# Computed band gaps for crystals that contain rubidium

Values for band gaps of 19 crystals that contain rubidium come from LAK calculations run in VASP. The structures were relaxed with PBEsol beforehand. The mean atomic mass needs no calculation, just the formula.

| crystal | structure | mean atomic mass (u) | band gap (eV) |
|---|---|---|---|
| Rb3TaO8 | I-42m | 47.11 | 4.03 |
| Rb4Au7Sn2 | R-3m | 150.62 | 0.00 |
| Rb2WCl6 | Fm-3m | 63.05 | 0.00 |
| Rb2TlWF6 | Fm-3m | 67.31 | 0.00 |
| Rb2SrSnIBr5 | Pmmm | 90.37 | 1.57 |
| Rb6CuAuO2 | P-6m2 | 80.53 | 1.22 |
| Cs2Rb2Au7Sn2 | R3m | 157.92 | 0.00 |
| RbYMg4As4 | P2/m | 57.13 | 1.31 |
| CsRbHfF6 | P3m1 | 56.76 | 8.07 |
| CsRbSCl6 | P4/nmm | 51.46 | 2.37 |
| RbYCdN2 | P222 | 62.96 | 0.63 |
| Rb4GeS4 | P-43m | 60.30 | 2.86 |
| Rb4HfPtBr12 | P-3m1 | 93.02 | 1.86 |
| Rb8GeSnS8 | F-43m | 62.86 | 2.67 |
| CsRbW4O12 | F-43m | 63.65 | 0.00 |
| CsRbZrF6 | P3m1 | 47.07 | 7.69 |
| RbCl | CsCl type | 60.46 | 6.07 |
| CsRbSCl6 | F-43m | 51.46 | 2.37 |
| CsRbPb2I6 | P4/mmm | 139.42 | 1.79 |

- Where the mean atomic mass is higher, the band gap is mostly smaller.
- An exception: CsRbPb2I6 has a higher mean atomic mass than Rb2WCl6 (139.42 u, 63.05 u), and still its band gap is larger (1.79 eV, 0.00 eV).
- RbYCdN2 and Rb4HfPtBr12 go against the trend too. The mean atomic mass is higher for Rb4HfPtBr12 (93.02 u against 62.96 u), but the band gap of Rb4HfPtBr12 is larger (1.86 eV against 0.63 eV).
- Similar mean atomic mass does not mean similar band gap: RbYMg4As4 and CsRbHfF6 have 57.13 u and 56.76 u, but 1.31 eV and 8.07 eV.
- The band gap averages 5.25 eV over the 3 crystals that contain fluorine and 1.80 eV over the rest.